**Calculated minimum direct gap and effective hole mass for crystals that contain sulfur**

We take 9 crystals that contain sulfur and compare their minimum direct gap and effective hole mass, calculated with r2SCAN using the unnamed plane-wave code. We used structures already relaxed with PBE and did not relax them again. The mean atomic mass column comes from the formula alone, not from the calculations.

\begin{tabular}{lrrr}
\hline
crystal & minimum direct gap (eV) & mean atomic mass (u) & hole mass (mₑ) \\
\hline
Ga2CdS4 (I-4) & 2.571 & 54.3 & 0.54 \\
RbK5S6 (Amm2) & 2.046 & 39.4 & 2.13 \\
K5LiS6 (Amm2) & 2.042 & 32.9 & 2.19 \\
Na2AgBi3S6 (C2/m) & 1.739 & 81.1 & 0.51 \\
Zn4Te2SeS (Cm) & 1.438 & 78.5 & 0.26 \\
InAuS3 (C2/c) & 0.805 & 81.6 & 1.71 \\
Pb4Te2SeS (Pmm2) & 0.737 & 149.4 & 0.13 \\
Zr2HfGeS8 (Pmm2) & 0.422 & 57.5 & 0.52 \\
Cd3Hg2SeS4 (R3m) & 0.383 & 94.6 & 0.18 \\
\hline
\end{tabular}

Crystals with a higher mean atomic mass tend to have a smaller minimum direct gap, though not in every case. The trend fails for Ga2CdS4 and K5LiS6. Ga2CdS4 leads in mean atomic mass, 54.3 u to 32.9 u, and yet its minimum direct gap of 2.571 eV is larger than the 2.042 eV of K5LiS6.

Na2AgBi3S6 and Zr2HfGeS8 break the trend too: Na2AgBi3S6 has the higher mean atomic mass, 81.1 u against 57.5 u, yet its minimum direct gap is larger, 1.739 eV against 0.422 eV. The largest minimum direct gap belongs to Ga2CdS4, at 2.571 eV, and the smallest minimum direct gap to Cd3Hg2SeS4, at 0.383 eV. Split the table: the 3 crystals that contain selenium average 0.853 eV in minimum direct gap, the remaining ones 1.604 eV. With mean atomic mass values of 81.1 u and 81.6 u, Na2AgBi3S6 and InAuS3 are close. Their minimum direct gaps, 1.739 eV and 0.805 eV, are far apart.